Crystals of four elements: effective hole mass, bulk modulus and minimum optical phonon frequency

For 8 crystals of four elements, the effective hole mass, bulk modulus and minimum optical phonon frequency are given in the following table. The values were obtained from calculations with PBEsol in VASP 6.6.1.

| crystal | hole mass (mₑ) | bulk modulus (GPa) | min. optical phonon at Γ (cm⁻¹) |
|---|---|---|---|
| LuZnAgP2 (P3m1) | 0.2 | 98 | 85.3 |
| Zn3CdSe3S (R3m) | 0.2 | 64 | 54.7 |
| MgIn2GeN4 (I-4) | 0.3 | 146 | 136.2 |
| Cs2TiAg2Se4 (P4_2/mcm) | 0.5 | 26 | 26.2 |
| ScAl2In3N6 (C2/m) | 0.5 | 209 | 132.9 |
| SiGeP2O (Cc) | 0.7 | 33 | 80.8 |
| Y2ScAlO6 (R-3) | 1.0 | 155 | 119.6 |
| Zr2SiGeO8 (I-4m2) | 2.7 | 212 | 109.8 |

As a rule, crystals with a higher minimum optical phonon frequency are seen to have a higher bulk modulus as well, although there are exceptions. An exception to this tendency is formed by MgIn2GeN4 and Zr2SiGeO8. The minimum optical phonon frequency of MgIn2GeN4 is higher (136.2 cm⁻¹ against 109.8 cm⁻¹), yet its bulk modulus (146 GPa) is lower than that of Zr2SiGeO8 (212 GPa). The highest minimum optical phonon frequency in the table is found for MgIn2GeN4 (136.2 cm⁻¹), and the lowest minimum optical phonon frequency for Cs2TiAg2Se4 (26.2 cm⁻¹).